**Calculated band gap, density of states near the Fermi level, surface energy and work function of films that contain scandium**

Calculations with PBE in CP2K 2026.2 have given us the band gap, density of states near the Fermi level, surface energy and work function of 12 films that contain scandium, which are set out in the table below.

| crystal | crystal structure | film | band gap (eV) | DOS within 0.2 eV of the Fermi level (states/eV per atom) | surface energy (J/m²) | work function (eV) |
|---|---|---|---|---|---|---|
| NaY2ScS4(010) | C2/m | 5.8 Å | 0.00 | 0.50 | 0.96 | 2.7 |
| LaScH4(11-20) | R-3m | 5.5 Å | 0.00 | 0.36 | 0.80 | 2.1 |
| ScGa(110) | CsCl type | 9.5 Å | 0.00 | 0.80 | 1.14 | 3.7 |
| Sc2BC2(110) | I4/mmm | 4.7 Å | 0.00 | 0.48 | 1.25 | 3.1 |
| Sc2Ni2Sn(100) | P4/mbm | 10.7 Å | 0.00 | 0.58 | 1.38 | 3.3 |
| Sc2In(11-20) | P6_3/mmc | 5.1 Å | 0.00 | 1.93 | 1.10 | 3.6 |
| ScZr2C3(001) | I4/mmm | 13.8 Å | 0.00 | 0.46 | 1.71 | 4.5 |
| LaScTe(100) | P4/nmm | 4.4 Å | 0.00 | 1.53 | 0.85 | 3.1 |
| ScAg2(100) | I4/mmm | 7.1 Å | 0.00 | 0.82 | 1.38 | 3.6 |
| ScNi2Si2(100) | I4/mmm | 3.8 Å | 0.00 | 0.71 | 1.79 | 4.6 |
| ScVC2(10-10) | R-3m | 4.4 Å | 0.00 | 0.74 | 2.93 | 3.9 |
| Sc2Ta2GaAs(110) | F222 | 9.1 Å | 0.00 | 0.61 | 1.66 | 3.7 |

- Of all the entries, ScVC2(10-10) shows the highest surface energy, namely 2.93 J/m², and LaScH4(11-20) the lowest, namely 0.80 J/m².
- In most cases, the crystals whose work function is larger are also those whose surface energy is higher.
- The comparison between ScGa(110) and Sc2Ni2Sn(100) runs the other way. Although the work function of ScGa(110) is larger, at 3.7 eV against 3.3 eV, its surface energy is lower, at 1.14 J/m² against 1.38 J/m².
- The mean surface energy of the 3 crystals that contain carbon is 1.96 J/m². The crystals that remain have a mean surface energy of 1.23 J/m².